# Calculated Young's modulus, bulk modulus and Poisson's ratio of crystals that contain chromium

Here we collect calculated values of the Young's modulus, bulk modulus and Poisson's ratio for 8 crystals that contain chromium. Every value comes from PET-OMat-S calculations run in UPET 0.3.1.

```
crystal     structure  Young's modulus (GPa)  bulk modulus (GPa)  Poisson's ratio
CrW2MoN4         P3m1                 449.90               304.7           0.2539
Nb2CrMoN2        P4mm                 349.64               273.1           0.2866
HfCrC2         P4/mmm                 347.80               231.6           0.2497
Nb2Cr2CN         P4mm                 345.64               252.4           0.2717
Cr2Co2SiGe      P-6m2                 192.86               192.6           0.3331
CrCoGe2          P2_1                 187.92               140.1           0.2764
CrCo2CuO4        C2/m                 128.24               156.3           0.3633
CrInCuRu         P4mm                  96.89               117.9           0.3630
```

The Poisson's ratio ranges from 0.2497 for HfCrC2 up to 0.3633 for CrCo2CuO4. As a general trend, a crystal with a higher Poisson's ratio tends to have a lower Young's modulus. Compare Nb2CrMoN2 with Nb2Cr2CN. The Poisson's ratio is 0.2866 for Nb2CrMoN2 and 0.2717 for Nb2Cr2CN, so Nb2CrMoN2 has the higher Poisson's ratio, but its Young's modulus is higher: 349.64 GPa against 345.64 GPa. Of the crystals in the table, 3 contain nitrogen. Their Poisson's ratio averages 0.2707, against 0.3171 for the others.